Defect formation energy and maximum shift of a host atom of selected point defects in crystals that contain silicon

Using MACE at the MACE-MPA-0+D3(BJ) level, the defect formation energy and maximum shift of a host atom were obtained for 9 point defects in crystals that contain silicon. They are listed below.

| crystal | crystal structure | defect | defect formation energy (eV) | max. shift of a host atom (Å) |
|---|---|---|---|---|
| Si2GeN4 | Cc | Si vacancy (site 2 of 2), cell of 27 atoms | 9.3 | 0.8 |
| Si3SnO8 | Cmmm | O vacancy (next to 3 Si), cell of 23 atoms | 6.9 | 0.2 |
| Si5P6O25 | R-3 | O vacancy (site 3 of 5), cell of 35 atoms | 5.7 | 0.4 |
| Si3CO8 | C2 | O vacancy (site 1 of 4), cell of 23 atoms | 5.6 | 0.6 |
| Mg3ZnSi4N8 | P1 | N vacancy (site 4 of 8), cell of 31 atoms | 4.9 | 0.1 |
| SiGe3O8 | P2 | O vacancy (site 3 of 4), cell of 23 atoms | 4.8 | 0.3 |
| HfPtSi | half-Heusler | Si vacancy, cell of 23 atoms | 3.4 | 0.0 |
| WSi2 | P6_222 | W vacancy, cell of 26 atoms | 2.8 | 0.1 |
| SiGeN2O | Cc | Ge-on-Si antisite, cell of 30 atoms | 2.8 | 0.2 |

There is a general tendency for the defect formation energy to increase with the maximum shift of a host atom. The O vacancy in Si3CO8 and the O vacancy in Si3SnO8 go against this: the O vacancy in Si3CO8 has the larger maximum shift of a host atom (0.6 Å against 0.2 Å), yet its defect formation energy is lower (5.6 eV against 6.9 eV). The Ge-on-Si antisite in SiGeN2O and the N vacancy in Mg3ZnSi4N8 are a further exception. The Ge-on-Si antisite in SiGeN2O has the larger maximum shift of a host atom (0.2 Å against 0.1 Å), yet its defect formation energy of 2.8 eV is lower than that of the N vacancy in Mg3ZnSi4N8, which is 4.9 eV.

We treat the defects as neutral. Their energies refer to exchange of atoms with the pure elements.